This table reports calculated estimated Vickers hardness and lattice parameter a for 7 crystals of space group P3m1 that contain nitrogen. The calculations used PBEsol in the unnamed code.

```
crystal	estimated Vickers hardness (GPa)	a (Å)
AlIn5N6	8.7	3.463
AlGaPN	7.7	3.460
Al2PN	8.5	3.457
Al2In4PN5	8.0	3.448
GaIn3N4	9.0	3.447
Ga3InN4	13.0	3.264
Al3GaIn2N6	12.6	3.255
```

In most cases, the lattice parameter a is smaller where the estimated Vickers hardness is higher. AlIn5N6 and Al2In4PN5 run counter to this trend. The estimated Vickers hardness is 8.7 GPa for AlIn5N6 and 8.0 GPa for Al2In4PN5, whereas the lattice parameter a is 3.463 Å and 3.448 Å, so that the lattice parameter a of AlIn5N6 is larger despite its higher estimated Vickers hardness.